Calculated Poisson's ratio and density of crystals of space group P6_222

Calculations with PBEsol in VASP provided the Poisson's ratio and density of 7 crystals of space group P6_222, which are listed in the table below.

| crystal | Poisson's ratio | density (g/cm³) |
|---|---|---|
| WPb2 | 0.34 | 15.29 |
| WSn2 | 0.28 | 12.16 |
| WSi2 | 0.23 | 9.97 |
| MoSi2 | 0.21 | 6.36 |
| CrSi2 | 0.19 | 5.17 |
| VSi2 | 0.17 | 4.76 |
| TiSi2 | 0.19 | 4.17 |

- The density and the Poisson's ratio tend to rise together: where the density is higher, the Poisson's ratio is mostly higher too.
- VSi2 and TiSi2 run against this tendency. VSi2 has the higher density of the two (4.76 g/cm³ and 4.17 g/cm³), while its Poisson's ratio is lower (0.17 and 0.19).
- Among these crystals, WPb2 has the highest density, at 15.29 g/cm³, and TiSi2 the lowest, at 4.17 g/cm³.